Let us work through a set of 17 crystals of space group Amm2. Their formation energy and minimum direct gap were calculated with GPAW at the LDA level and are listed below. Unlike the other columns, the mean atomic mass was not calculated with the method above but worked out from the formula.

| crystal | mean atomic mass (u) | formation energy (eV/atom) | minimum direct gap (eV) |
|---|---|---|---|
| BaSrHf2O6 | 68 | −3.70 | 3.77 |
| BaSrZr2O6 | 50 | −3.66 | 3.48 |
| SrZrO3 | 45 | −3.65 | 3.69 |
| Ba2HfTiO6 | 60 | −3.59 | 2.94 |
| Sr2ScNbO6 | 41 | −3.47 | 1.45 |
| SrHf2PbO6 | 75 | −3.25 | 3.72 |
| SrHf2SnO6 | 66 | −3.23 | 3.38 |
| Sr2LaNbO6 | 50 | −3.18 | 1.80 |
| MgZrO3 | 33 | −3.11 | 2.33 |
| PbTiO3 | 61 | −2.62 | 2.13 |
| Mg3Zn5O8 | 33 | −2.15 | 1.48 |
| MgZn3O4 | 36 | −1.98 | 1.31 |
| CsPbBr3 | 116 | −1.54 | 1.39 |
| KNa5S6 | 29 | −0.94 | 1.61 |
| CsNa5S6 | 37 | −0.89 | 1.40 |
| Al4AsP3 | 34 | −0.57 | 1.29 |
| B4SbP3 | 32 | −0.14 | 0.60 |

Here the two properties run against each other: where the formation energy is higher, the minimum direct gap is usually smaller. An exception appears with MgZrO3 and Sr2ScNbO6. Although MgZrO3 has the higher formation energy (−3.11 eV/atom against −3.47 eV/atom), its minimum direct gap of 2.33 eV is larger than the 1.45 eV of Sr2ScNbO6. SrHf2SnO6 and Sr2LaNbO6 have almost equal formation energy, −3.23 eV/atom and −3.18 eV/atom. Their minimum direct gap, however, is quite different, 3.38 eV for SrHf2SnO6 and 1.80 eV for Sr2LaNbO6. The minimum direct gap ranges from 0.60 eV for B4SbP3 up to 3.77 eV for BaSrHf2O6.